## Calculated mean nearest-neighbour distance, shear modulus, refractive index and longitudinal speed of sound for crystals that contain barium

Mean nearest-neighbour distance, shear modulus, refractive index and longitudinal speed of sound of 7 crystals that contain barium, from PBEsol calculations in VASP.

| crystal | mean nearest-neighbour distance (Å) | shear modulus (GPa) | long-wavelength refractive index | longitudinal speed of sound (km/s) |
|---|---|---|---|---|
| BaTi2SnO6 (Amm2) | 1.991 | 48.75 | 2.570 | 5.0 |
| BaTi2SnO6 (P4/mmm) | 2.124 | 97.15 | 2.794 | 7.2 |
| BaLiH3 (cubic perovskite) | 2.130 | 43.22 | 2.298 | 5.0 |
| Ba2AlSbO6 (Fm-3m) | 2.136 | 103.39 | 2.130 | 6.6 |
| BaSrScTaO6 (F-43m) | 2.177 | 98.99 | 2.211 | 6.6 |
| Ba3ZrSn2O9 (P-3m1) | 2.241 | 95.62 | 2.162 | 6.4 |
| Ba3CdF8 (Pm-3m) | 2.479 | 22.45 | 1.591 | 4.3 |

Shear modulus is highest for Ba2AlSbO6 (103.39 GPa) and lowest for Ba3CdF8 (22.45 GPa). Shear modulus and longitudinal speed of sound tend to rise together in this table. For Ba2AlSbO6 the shear modulus is higher than for BaTi2SnO6 (P4/mmm) (103.39 GPa, 97.15 GPa), but the longitudinal speed of sound is lower (6.6 km/s, 7.2 km/s).

The calculations leave open whether every crystal here can be made. Some are known only on paper.